Crystals that contain ruthenium: density of states near the Fermi level and mean nearest-neighbour distance

We calculated the density of states near the Fermi level and mean nearest-neighbour distance of 10 crystals that contain ruthenium. The method was BEEF-vdW, and the program was VASP 6.6.1. The mean atomic mass is not a calculated result. It follows directly from the chemical formula.

```
crystal     structure  DOS within 0.2 eV of the Fermi level (states/eV per atom)  mean atomic mass (u)  mean nearest-neighbour distance (Å)
Ti3Ru4         I4/mmm                                                       1.13                    78                               2.5939
Nb2Ru          I4/mmm                                                       0.97                    96                               2.7765
Ta2Ru          I4/mmm                                                       0.92                   154                               2.7741
RuSn2          I4/mcm                                                       0.71                   113                               2.8272
RuWO4            Cmmm                                                       0.49                    58                               1.9799
SrRuO3         I4/mcm                                                       0.37                    47                               2.1281
Al4Co2RhRu     I4/mmm                                                       0.30                    54                               2.5293
Al4CuRu          C2/m                                                       0.23                    45                               2.6196
TaInRu2       Heusler                                                       0.16                   124                               2.7670
TaAlRu2       Heusler                                                       0.03                   103                               2.6821
```

The density of states near the Fermi level of Ti3Ru4 is the highest in this set, at 1.13 states/eV per atom. At the other end, TaAlRu2 has a density of states near the Fermi level of 0.03 states/eV per atom. Knowing the mean nearest-neighbour distance of a crystal in this table does not help predict its density of states near the Fermi level. The 3 crystals that contain aluminium have a mean density of states near the Fermi level of 0.19 states/eV per atom. For the others, the mean is 0.68 states/eV per atom.